### Germanium-doped crystals that contain arsenic: substitution energy, distance to the site's neighbours and change in volume per atom

This update covers 10 germanium-doped crystals that contain arsenic, with the substitution energy, distance to the site's neighbours and change in volume per atom of each calculated with r2SCAN in the unnamed code.

<table>
<tr><th>crystal</th><th>crystal structure</th><th>defect</th><th>substitution energy (eV)</th><th>mean distance to neighbours (Å)</th><th>change in volume (%)</th></tr>
<tr><td>Ga2In5As5P2</td><td>R3m</td><td>Ge-doped, cell of 42 atoms</td><td>1.6</td><td>2.54</td><td>0.634</td></tr>
<tr><td>Al2Ga4As5N</td><td>Pm</td><td>Ge-doped, cell of 24 atoms</td><td>1.2</td><td>2.43</td><td>0.464</td></tr>
<tr><td>In4SbAs2P</td><td>P3m1</td><td>Ge-doped, cell of 32 atoms</td><td>1.0</td><td>2.60</td><td>0.247</td></tr>
<tr><td>ZnCdAs4</td><td>F222</td><td>Ge-doped, cell of 24 atoms</td><td>1.3</td><td>2.54</td><td>0.157</td></tr>
<tr><td>AlGa7As8</td><td>Pm</td><td>Ge-doped, cell of 32 atoms</td><td>1.5</td><td>2.42</td><td>0.107</td></tr>
<tr><td>AlInBiAs</td><td>R3m</td><td>Ge-doped, cell of 28 atoms</td><td>1.3</td><td>2.58</td><td>0.064</td></tr>
<tr><td>In8As5N3</td><td>I-4m2</td><td>Ge-doped, cell of 32 atoms</td><td>1.2</td><td>2.62</td><td>0.039</td></tr>
<tr><td>AlIn2As3</td><td>P3m1</td><td>Ge-doped, cell of 48 atoms</td><td>1.4</td><td>2.60</td><td>-0.015</td></tr>
<tr><td>In6SbAs5</td><td>Pm</td><td>Ge-doped, cell of 24 atoms</td><td>1.4</td><td>2.61</td><td>-0.122</td></tr>
<tr><td>In3SbAs2</td><td>Pm</td><td>Ge-doped, cell of 24 atoms</td><td>0.9</td><td>2.63</td><td>-1.976</td></tr>
</table>

At the top end of the distance to the site's neighbours column is Ge-doped In3SbAs2 (2.63 Å), and at the bottom end is Ge-doped AlGa7As8 (2.42 Å). As a rough rule here, the larger the change in volume per atom, the smaller the distance to the site's neighbours. A case that breaks the pattern is Ge-doped Ga2In5As5P2 next to Ge-doped AlGa7As8. Its change in volume per atom is larger, 0.634 % compared with 0.107 %, and still its distance to the site's neighbours is larger, 2.54 Å compared with 2.42 Å. If we take only the 7 crystals that contain indium, their mean distance to the site's neighbours is 2.60 Å, while the rest of the table averages 2.46 Å.

For these defects, which are neutral, the energies assume atoms are exchanged with the pure elements.